Crystals that contain sulfur: density, minimum direct gap, minimum optical phonon frequency and mean nearest-neighbour distance

The following table gathers the density, minimum direct gap, minimum optical phonon frequency and mean nearest-neighbour distance of 10 crystals that contain sulfur. All values come from calculations with r2SCAN, carried out in the unnamed code.

```
crystal,density (g/cm³),minimum direct gap (eV),min. optical phonon at Γ (cm⁻¹),mean nearest-neighbour distance (Å)
AuBS2 (P3m1),7.0,1.01,-52.95,1.98
Cs4Au6S5 (P31m),6.2,2.60,24.59,2.65
PbS2 (Fd-3m),5.7,0.58,32.80,2.69
ThNaCuS3 (Cmcm),5.1,2.20,48.67,2.51
NaLuS2 (R-3m),5.0,3.67,122.63,2.74
Cu3TeS3Cl (R3m),4.7,1.08,61.13,2.31
ZnCd3S4 (I-42m),4.6,1.73,59.04,2.42
Mg2ZnSe2S (I-4m2),3.5,2.75,72.70,2.47
LiGaSnS4 (I-4),3.3,2.75,102.12,2.32
Ca2SeS (P-6m2),2.6,3.29,102.98,2.83
```

Of the crystals in the table, NaLuS2 has the largest minimum direct gap, 3.67 eV, and PbS2 the smallest, 0.58 eV. On the whole, crystals with a larger minimum direct gap also tend to have a higher minimum optical phonon frequency, although the trend is not without exceptions. The tendency does not hold for Cs4Au6S5 and Cu3TeS3Cl. With a larger minimum direct gap (2.60 eV against 1.08 eV), Cs4Au6S5 still has a lower minimum optical phonon frequency (24.59 cm⁻¹ against 61.13 cm⁻¹).

In the table of phonon frequencies, a negative entry should be read as an imaginary frequency, and an imaginary frequency tells us that the structure is not stable in this form. These calculations do not show whether each crystal here can be made, and a few of them exist only on paper.